Here are 9 crystals that contain silicon with their mean nearest-neighbour distance, formation energy and band gap. The values come from PBE+D3(BJ) calculations run in GPAW.

| crystal | mean nearest-neighbour distance (Å) | formation energy (eV/atom) | band gap (eV) |
|---|---|---|---|
| SiS2 (Ibam) | 2.145 | -0.734 | 2.562 |
| SiC (P6_3/mmc) | 1.786 | 0.324 | 0.998 |
| SiGeP2 (Cm) | 2.309 | -0.074 | 0.337 |
| SiSn4Se10 (P-3m1) | 2.678 | -0.340 | 0.216 |
| ZnSiN2 (P-6m2) | 1.813 | 0.393 | 0.000 |
| SrSi2 (P6/mmm) | 2.670 | -0.371 | 0.000 |
| HgSiSeC (R3m) | 2.070 | 0.677 | 0.000 |
| BaSi2 (P6/mmm) | 2.729 | -0.385 | 0.000 |
| ZrSiTe (P4/nmm) | 2.764 | -0.899 | 0.000 |

There is a rough inverse trend. A larger mean nearest-neighbour distance usually comes with a lower formation energy. SiSn4Se10 and SiS2 go against this. SiSn4Se10 has the larger mean nearest-neighbour distance of the two (2.678 Å against 2.145 Å), yet its formation energy is higher: -0.340 eV/atom against -0.734 eV/atom. A further exception: HgSiSeC has a larger mean nearest-neighbour distance than SiC (2.070 Å and 1.786 Å), and still its formation energy of 0.677 eV/atom is higher than the 0.324 eV/atom of SiC. The highest formation energy belongs to HgSiSeC (0.677 eV/atom), the lowest to ZrSiTe (-0.899 eV/atom).